Using VASP with PBE, we obtained the density of states near the Fermi level and maximum shift of a host atom of 10 hydrogen interstitials in crystals that contain carbon, listed in the table below.

| crystal | crystal structure | defect | DOS within 0.4 eV of the Fermi level (states/eV per atom) | max. shift of a host atom (Å) |
|---|---|---|---|---|
| Ti8C5 | R-3m | H interstitial, cell of 27 atoms | 0.480 | 0.017 |
| NbC | zinc blende | H interstitial, cell of 33 atoms | 0.477 | 0.075 |
| HfWCN | P3m1 | H interstitial, cell of 37 atoms | 0.340 | 0.059 |
| Ta3CN2 | P-6m2 | H interstitial, cell of 25 atoms | 0.331 | 0.047 |
| ZrTaCN | R3m | H interstitial, cell of 29 atoms | 0.301 | 0.144 |
| TaC | rock salt | H interstitial, cell of 33 atoms | 0.293 | 0.149 |
| Hf5CN4 | I4/m | H interstitial, cell of 31 atoms | 0.271 | 0.137 |
| Hf2Ta3C5 | R-3m | H interstitial, cell of 31 atoms | 0.248 | 0.114 |
| Si2GeC | P-4m2 | H interstitial, cell of 33 atoms | 0.214 | 1.393 |
| HfC | rock salt | H interstitial, cell of 33 atoms | 0.143 | 0.084 |

Crystals with a higher density of states near the Fermi level mostly have a smaller maximum shift of a host atom. An exception appears between the H interstitial in TaC (density of states near the Fermi level 0.293 states/eV per atom, maximum shift of a host atom 0.149 Å) and the H interstitial in HfC (density of states near the Fermi level 0.143 states/eV per atom, maximum shift of a host atom 0.084 Å). The density of states near the Fermi level is higher for the H interstitial in TaC, but its maximum shift of a host atom is larger. The maximum shift of a host atom spans from 0.017 Å for the H interstitial in Ti8C5 to 1.393 Å for the H interstitial in Si2GeC.